GPAW 26.7.0 calculations with r2SCAN gave the band gap and effective hole mass of the 10 single layers tabulated below.

```json
[
  {"crystal": "Ga8TeSe5S2", "band gap (eV)": 2.236, "hole mass (mₑ)": 0.3},
  {"crystal": "Al8Te4SeS3", "band gap (eV)": 1.587, "hole mass (mₑ)": 0.2},
  {"crystal": "Al8Te4Se3S", "band gap (eV)": 1.886, "hole mass (mₑ)": 0.2},
  {"crystal": "Ga3P2N", "band gap (eV)": 1.538, "hole mass (mₑ)": 0.7},
  {"crystal": "MgSn3O4", "band gap (eV)": 3.045, "hole mass (mₑ)": 7.4},
  {"crystal": "Ge3TeSeS4", "band gap (eV)": 0.414, "hole mass (mₑ)": 0.4},
  {"crystal": "ScGe2SbS5", "band gap (eV)": 0.958, "hole mass (mₑ)": 0.5},
  {"crystal": "ZrHf3SeS7", "band gap (eV)": 1.427, "hole mass (mₑ)": 0.3},
  {"crystal": "Mo4Te3Se4S", "band gap (eV)": 1.351, "hole mass (mₑ)": 0.7},
  {"crystal": "Cr2Br3Cl3", "band gap (eV)": 2.277, "hole mass (mₑ)": 5.7}
]
```

The band gap ranges from 0.414 eV for Ge3TeSeS4 to 3.045 eV for MgSn3O4. The band gap and the effective hole mass show no clear relation in this table. Crystals that contain sulfur (7 in the table) average 1.408 eV in band gap, the remaining ones 2.287 eV.